Computed band gap, lattice parameter a and maximum zone-centre phonon frequency without LO shift of crystals with the rutile structure

Using SIESTA 5.4.2 with PW91, the band gap, lattice parameter a and maximum zone-centre phonon frequency without LO shift were calculated for 6 crystals with the rutile structure, and the table below presents them side by side.

| crystal | band gap (eV) | a (Å) | max. phonon at Γ, no LO shift (cm⁻¹) |
|---|---|---|---|
| WO2 | 0.00 | 5.00 | 713.6 |
| MnF2 | 1.47 | 4.87 | 467.5 |
| HfO2 | 3.79 | 4.86 | 774.7 |
| TiO2 | 1.79 | 4.64 | 777.0 |
| GeO2 | 0.56 | 4.51 | 777.1 |
| SiO2 | 4.82 | 4.24 | 913.7 |

The maximum zone-centre phonon frequency without LO shift ranges from 467.5 cm⁻¹ for MnF2 up to 913.7 cm⁻¹ for SiO2, so these two crystals mark the lowest and the highest maximum zone-centre phonon frequency without LO shift in the table. Crystals with a higher maximum zone-centre phonon frequency without LO shift tend to have a smaller lattice parameter a, although this is a tendency rather than a strict rule. A counterexample is provided by WO2, whose maximum zone-centre phonon frequency without LO shift of 713.6 cm⁻¹ is higher than the 467.5 cm⁻¹ of MnF2, while its lattice parameter a (5.00 Å) is nevertheless larger than the 4.87 Å of MnF2.